# Calculated values of distance to the site's neighbours and change in volume per atom, point defects in crystals that contain tungsten

This table collects calculated distance to the site's neighbours and change in volume per atom for 10 point defects in crystals that contain tungsten. The calculations used PBE+D3(BJ) and were carried out in VASP 6.6.1.

| crystal | crystal structure | defect | mean distance to neighbours (Å) | change in volume (%) |
|---|---|---|---|---|
| WMo3Te4S4 | Pm | 25% P | 2.41 | -2.0 |
| WMo3Se2S6 | P3m1 | 16.7% N | 1.99 | -1.2 |
| NbW3Te4Se2S2 | Pm | 12.5% I | 2.74 | -0.7 |
| W2SeS3 | P-6m2 | 25% Cl | 2.59 | -0.3 |
| WSe2 | Pmn2_1 | 6.25% Sb | 2.80 | -0.2 |
| VWS4 | P-6m2 | Br-doped, cell of 24 atoms | 2.54 | 1.5 |
| W4Se7S | Pm | 7.14% Bi | 2.87 | 2.1 |
| W2TeS3 | P-3m1 | 8.33% In | 2.62 | 2.2 |
| WMoO4 | P-6m2 | Sb-doped, cell of 24 atoms | 2.20 | 3.0 |
| WTeS | C2/m | 12.5% In | 2.52 | 3.2 |

Across the table, WTeS with 12.5% In is at the top end of the change in volume per atom range with 3.2 %, and WMo3Te4S4 with 25% P is at the bottom end with -2.0 %. The data give no clear connection between change in volume per atom and distance to the site's neighbours.